Calculations with HSE06 in VASP give the ionisation energy and electron affinity for each of the 8 films with (10-10) faces in the table.

| crystal | crystal structure | film | ionisation energy (eV) | electron affinity (eV) |
|---|---|---|---|---|
| In2S3(10-10) | R-3c | 7.6 Å | 7.06 | 4.510 |
| GaSiO3(10-10) | P-31m | 8.1 Å | 8.20 | 3.628 |
| CsIBr2(10-10) | R-3m | 14.8 Å | 6.59 | 3.603 |
| MgZn3Cd2S6(10-10) | P31m | 17.6 Å | 6.78 | 3.566 |
| SiSn(10-10) | P-3m1 | 14.7 Å, H-capped | 4.74 | 3.522 |
| ScGaN2(10-10) | R-3m | 3.6 Å | 4.70 | 2.988 |
| Mg3N2(10-10) | P6_3/mmc | 12.0 Å | 3.92 | 2.664 |
| AlCuO2(10-10) | P6_3/mmc | 12.3 Å | 5.52 | 2.626 |

There is a general trend in the table. When the ionisation energy is higher, the electron affinity is in most cases larger as well. Not every pair follows the tendency. AlCuO2(10-10) has the higher ionisation energy (5.52 eV, compared with 4.70 eV for ScGaN2(10-10)), yet its electron affinity is smaller (2.626 eV, compared with 2.988 eV).